# Crystals that contain tantalum: calculated density of states near the Fermi level, shear modulus and transverse speed of sound

Using VASP 6.6.1 with LDA, we obtained the density of states near the Fermi level, shear modulus and transverse speed of sound of 6 crystals that contain tantalum, listed below.

| crystal | structure | DOS within 0.2 eV of the Fermi level (states/eV per atom) | shear modulus (GPa) | transverse speed of sound (km/s) |
|---|---|---|---|---|
| K2TaNbSe6 | P4/mmm | 0.4 | 32 | 2.421 |
| TaNb | CsCl type | 1.4 | 50 | 1.959 |
| TaC | rock salt | 0.3 | 236 | 3.992 |
| TaNbN2 | Pmm2 | 0.1 | 250 | 4.574 |
| TaN | WC type | 0.0 | 264 | 4.136 |
| TaNbN2 | Imm2 | 0.1 | 268 | 4.744 |

TaNb shows the highest density of states near the Fermi level in the table, at 1.4 states/eV per atom, while TaN shows the lowest, at 0.0 states/eV per atom. As a general tendency, the shear modulus is lower in crystals whose density of states near the Fermi level is higher.

An exception appears for TaNb and K2TaNbSe6, where TaNb has the higher density of states near the Fermi level (1.4 states/eV per atom against 0.4 states/eV per atom) but a higher shear modulus (50 GPa against 32 GPa). The 3 crystals that contain nitrogen have a mean density of states near the Fermi level of 0.1 states/eV per atom, compared with 0.7 states/eV per atom for the rest.